Calculations with PBE, performed in ABINIT 10.8.3, provide the minimum direct gaps of the 14 crystals that contain nitrogen gathered in the following table. The geometries were taken from an earlier relaxation with PBEsol. Note that the mean atomic mass is determined by the composition, not by the calculations.

| crystal | structure | minimum direct gap (eV) | mean atomic mass (u) |
|---|---|---|---|
| AlB3N4 | P-43m | 3.6 | 14.4 |
| Al5BN6 | R3 | 4.4 | 19.1 |
| AlN | wurtzite | 4.2 | 20.5 |
| AlBPN | R3m | 1.7 | 20.7 |
| Sc3Al2GaN6 | Cm | 2.9 | 28.5 |
| GaAlN2 | P4/mmm | 2.3 | 31.2 |
| Sc3GaN4 | P-43m | 2.0 | 32.6 |
| SiGe5N8 | R-3m | 2.2 | 35.9 |
| YAl2InN4 | Pmmm | 1.2 | 39.2 |
| ScAlIn2N4 | Pm | 1.1 | 44.7 |
| Hf3Si3N8 | Pm | 2.2 | 52.3 |
| GaInN2 | P3m1 | 0.4 | 53.1 |
| Sn3N4 | I-43d | 0.4 | 58.9 |
| Hf3N4 | I-43d | 2.0 | 84.5 |

In most cases, a crystal with a higher mean atomic mass than another has a smaller minimum direct gap. Not every pair follows this pattern. Although SiGe5N8 has a higher mean atomic mass than AlBPN, 35.9 u versus 20.7 u, its minimum direct gap of 2.2 eV is larger than that of AlBPN, which is 1.7 eV. The mean minimum direct gap is 0.9 eV among the 3 crystals that contain indium and 2.5 eV among the remaining ones.